# Computed values: bulk modulus, Debye temperature and volume per atom of crystals that contain indium

UPET 0.3.1 was used with PET-OMAD-S to calculate the bulk modulus, Debye temperature and volume per atom of 8 crystals that contain indium. The table gives the results.

```
crystal        structure  bulk modulus (GPa)  elastic Debye temperature (K)  volume per atom (Å³)
GaInN2              P3m1                 150                            447                  13.4
AlIn5P6            P-4m2                  67                            308                  24.5
AlGa2InSb2As2         Cm                  53                            257                  27.0
Ga2InAs2N           P3m1                  72                            244                  20.3
Al2In2Sb3As           Pm                  49                            225                  30.0
LuInPd2          Heusler                 115                            211                  18.1
InAu2Sn            P-6m2                  86                            164                  22.1
InAg3Au3Sn          P3m1                 105                            155                  18.1
```

- Where the volume per atom is larger, the bulk modulus is mostly lower.
- InAu2Sn and Ga2InAs2N break the tendency. With 22.1 Å³, the volume per atom of InAu2Sn is larger than the 20.3 Å³ of Ga2InAs2N. Its bulk modulus, 86 GPa, is higher than the 72 GPa of Ga2InAs2N.
- Averaged over the 3 crystals that contain aluminium, the bulk modulus is 56 GPa. Averaged over the others, it is 106 GPa.